Listed here are 16 sheets that contain nitrogen with their band gap and mean nearest-neighbour distance. All values were calculated with PBEsol in the unnamed code.

```json
[
  {"crystal": "BN", "band gap (eV)": 4.64, "mean nearest-neighbour distance (Å)": 1.45},
  {"crystal": "AlN", "band gap (eV)": 2.98, "mean nearest-neighbour distance (Å)": 1.80},
  {"crystal": "GaAl3N4", "band gap (eV)": 2.87, "mean nearest-neighbour distance (Å)": 1.80},
  {"crystal": "GaN", "band gap (eV)": 2.33, "mean nearest-neighbour distance (Å)": 1.84},
  {"crystal": "Ge4NClF4", "band gap (eV)": 3.00, "mean nearest-neighbour distance (Å)": 1.97},
  {"crystal": "Ti4BrN4Cl3", "band gap (eV)": 0.52, "mean nearest-neighbour distance (Å)": 2.15},
  {"crystal": "VBiBr2N2", "band gap (eV)": 0.51, "mean nearest-neighbour distance (Å)": 2.19},
  {"crystal": "Sn2PNCl2", "band gap (eV)": 0.62, "mean nearest-neighbour distance (Å)": 2.23},
  {"crystal": "Ge4Br4NCl", "band gap (eV)": 2.03, "mean nearest-neighbour distance (Å)": 2.25},
  {"crystal": "Hf4BrN4Cl3", "band gap (eV)": 2.05, "mean nearest-neighbour distance (Å)": 2.28},
  {"crystal": "Sn4BrN4Cl3", "band gap (eV)": 1.60, "mean nearest-neighbour distance (Å)": 2.29},
  {"crystal": "Zr4BrN4Cl3", "band gap (eV)": 1.78, "mean nearest-neighbour distance (Å)": 2.30},
  {"crystal": "Zr8IBrN8Cl6", "band gap (eV)": 1.77, "mean nearest-neighbour distance (Å)": 2.31},
  {"crystal": "Zr4IN4Cl3", "band gap (eV)": 1.76, "mean nearest-neighbour distance (Å)": 2.32},
  {"crystal": "Sn2BrN", "band gap (eV)": 0.44, "mean nearest-neighbour distance (Å)": 2.37},
  {"crystal": "ZrTiTe2N", "band gap (eV)": 0.00, "mean nearest-neighbour distance (Å)": 2.47}
]
```

The band gap ranges from 0.00 eV for ZrTiTe2N to 4.64 eV for BN. Where the mean nearest-neighbour distance is larger, the band gap is in most cases smaller.

One case against the tendency: Zr4BrN4Cl3, with a larger mean nearest-neighbour distance than Ti4BrN4Cl3 (2.30 Å against 2.15 Å), has a band gap of 1.78 eV, which is larger than the 0.52 eV of Ti4BrN4Cl3. Averaged over the 3 crystals that contain tin, the band gap is 0.89 eV, compared with 2.02 eV for the rest.